I calculated the band gap and mean nearest-neighbour distance of 9 single layers with MS2, using GPAW, and collected the results in the table below.

```
crystal    band gap (eV)  mean nearest-neighbour distance (Å)
Ga3InS4            2.551                                 2.37
SbAsSe3            0.792                                 2.72
InBiPBr            0.000                                 2.82
GeSeS              0.441                                 2.46
NbSe2              0.000                                 2.60
HfTe2              0.000                                 2.87
ScInTeSe2          0.507                                 2.76
WS2                1.934                                 2.41
GaGeTe             1.323                                 2.51
```

Of the crystals in the table, 3 contain sulfur. Their mean band gap is 1.642 eV, while the others average 0.437 eV. I see a tendency for crystals with a larger mean nearest-neighbour distance to have a smaller band gap, with some exceptions. Against this tendency, the band gap of SbAsSe3 (0.792 eV) is larger than that of GeSeS (0.441 eV), although SbAsSe3 has a larger mean nearest-neighbour distance (2.72 Å against 2.46 Å). The tendency likewise fails for ScInTeSe2 against NbSe2. The mean nearest-neighbour distance is larger for ScInTeSe2 (2.76 Å) than for NbSe2 (2.60 Å), while the band gap is larger for ScInTeSe2 (0.507 eV) than for NbSe2 (0.000 eV).